**Computed band gap and effective electron mass in crystals of space group P2/m**

We calculated the band gap and effective electron mass of 8 crystals of space group P2/m with r2SCAN in VASP and give the results in the table. All structures used here come from an earlier relaxation with PBEsol. The column for mean atomic mass is taken from the formula alone.

| crystal | band gap (eV) | electron mass (mₑ) | mean atomic mass (u) |
|---|---|---|---|
| Ga5InN6 | 0.543 | 0.221 | 46 |
| YSc2AlN4 | 0.669 | 0.264 | 33 |
| NaLaMg4Bi4 | 0.764 | 0.290 | 110 |
| NaLaMg4Sb4 | 0.817 | 0.359 | 75 |
| NaLaMg4As4 | 1.221 | 0.424 | 56 |
| NaLaMg4P4 | 1.300 | 0.466 | 38 |
| Sc3Ga2InN6 | 1.682 | 0.345 | 39 |
| Ti3GeO8 | 2.023 | 0.814 | 29 |

As a tendency, the crystals with the larger effective electron masses are also those with the larger band gaps, with some exceptions. Compare NaLaMg4As4 and Sc3Ga2InN6: the effective electron mass is 0.424 mₑ for NaLaMg4As4 and 0.345 mₑ for Sc3Ga2InN6, while the band gap is 1.221 eV and 1.682 eV. So here the larger effective electron mass goes with the smaller band gap. No crystal here has an effective electron mass above that of Ti3GeO8, which is 0.814 mₑ, and none has one below that of Ga5InN6, which is 0.221 mₑ. The series NaLaMg4P4 0.466 mₑ, NaLaMg4As4 0.424 mₑ, NaLaMg4Sb4 0.359 mₑ, NaLaMg4Bi4 0.290 mₑ differs in one element only, taken from successive rows of one group. The effective electron mass falls throughout.